Calculated energy above the bulk and band gap of sheets that contain molybdenum

The energy above the bulk and band gap of 9 sheets that contain molybdenum were computed at the PBE+D3(BJ) level with GPAW. The table below gives the results.

| crystal | form | energy above the bulk (J/m²) | band gap (eV) |
|---|---|---|---|
| Mo3TeSe4S | single layer | 0.551 | 1.508 |
| W2Mo2TeSe7 | 2 layers | 0.585 | 1.101 |
| Mo3Te2Se3S | 2 layers | 0.545 | 1.068 |
| Mo5Te3Se7 | 2 layers | 0.597 | 0.889 |
| WMoTeS3 | 2 layers | 0.639 | 0.626 |
| ReMo3Te3S5 | single layer | 0.630 | 0.000 |
| TaWMoS6 | 2 layers | 0.613 | 0.000 |
| WMoAs2I2 | single layer | 0.591 | 0.000 |
| V2Mo2Te5Se3 | 2 layers | 0.729 | 0.000 |

For W2Mo2TeSe7 the energy above the bulk was 0.585 J/m² and the band gap 1.101 eV. For WMoAs2I2 the energy above the bulk was close, at 0.591 J/m², but the band gap was 0.000 eV. Crystals with a higher energy above the bulk mostly had a smaller band gap.

Against this, WMoTeS3 had a higher energy above the bulk than WMoAs2I2 (0.639 J/m² and 0.591 J/m²), while its band gap was larger (0.626 eV and 0.000 eV). For the 5 entries that contain selenium, the mean band gap came to 0.913 eV. For the others it came to 0.157 eV.